## Density of states near the Fermi level, Fermi velocity and formation energy of crystals of space group R3m

The density of states near the Fermi level, Fermi velocity and formation energy of 10 crystals of space group R3m were calculated with LDA in GPAW and are listed below. Unlike the other columns, the mean atomic mass is not a result of the calculations but of the formula. It remains open from these calculations whether all of these crystals can be made. Some of them are known only on paper.

```
crystal,mean atomic mass (u),DOS within 0.2 eV of the Fermi level (states/eV per atom),mean Fermi velocity (×10⁵ m/s),formation energy (eV/atom)
TiTaCN,64,0.32,6.932,-1.34
SiSn2C,69,0.22,3.713,0.57
In2SiS,72,0.19,3.739,-0.12
TaNbCN,75,0.30,7.858,-1.07
ZrAs,83,0.26,3.306,-1.22
HfWSiC,101,0.43,3.913,-0.38
SiPb2C,114,0.33,6.645,0.84
HfTaC,124,0.60,4.199,-0.61
PtPbTeSe,152,0.42,7.376,-0.26
SnPbBi2,186,0.53,10.009,0.10
```

The highest density of states near the Fermi level belongs to HfTaC, at 0.60 states/eV per atom. The lowest belongs to In2SiS, at 0.19 states/eV per atom. The density of states near the Fermi level tends to be higher where the mean atomic mass is higher. This does not hold for In2SiS and TiTaCN. The mean atomic mass of In2SiS, 72 u, exceeds the 64 u of TiTaCN, but the density of states near the Fermi level of In2SiS is lower: 0.19 states/eV per atom against 0.32 states/eV per atom.